### Worked example: outward shift of the neighbours and maximum shift of a host atom of molybdenum vacancies

Here are 9 molybdenum vacancies together with their outward shift of the neighbours and maximum shift of a host atom. These values are calculated, not measured: the method is SevenNet-0+D3(BJ), and the program is SevenNet.

| crystal | crystal structure | defect | mean outward shift of neighbours (Å) | max. shift of a host atom (Å) |
|---|---|---|---|---|
| MoS2 | P6_3/mmc | Mo vacancy, +1.5% biaxial strain in the (0001) plane, cell of 23 atoms | -0.036 | 0.053 |
| MoSeS | P-6m2 | Mo vacancy (next to 6 S), cell of 23 atoms | -0.020 | 0.048 |
| WMoSeS3 | P3m1 | Mo vacancy, cell of 23 atoms | -0.032 | 0.077 |
| Mo4Se3S5 | P3m1 | Mo vacancy (site 2 of 4), cell of 35 atoms | -0.120 | 0.121 |
| WMoSe2S2 | P3m1 | Mo vacancy, cell of 23 atoms | -0.101 | 0.136 |
| WMoS4 | R3m | Mo vacancy, cell of 23 atoms | -0.050 | 0.108 |
| W2Mo2TeS7 | P3m1 | Mo vacancy (next to 3 S and 3 Te), cell of 35 atoms | -0.070 | 0.090 |
| MoSe2 | P6_3/mmc | Mo vacancy, cell of 23 atoms | -0.112 | 0.116 |
| WMoTe2S2 | P3m1 | Mo vacancy, cell of 23 atoms | -0.077 | 0.092 |

As a rule, a larger outward shift of the neighbours tends to come with a smaller maximum shift of a host atom in this table, though not in every case. An exception appears with the Mo vacancy in WMoSeS3 and the Mo vacancy in MoS2. Although the Mo vacancy in WMoSeS3 has the larger outward shift of the neighbours (-0.032 Å against -0.036 Å), its maximum shift of a host atom of 0.077 Å is larger than the 0.053 Å of the Mo vacancy in MoS2. The outward shift of the neighbours ranges from -0.120 Å for the Mo vacancy in Mo4Se3S5 up to -0.020 Å for the Mo vacancy in MoSeS.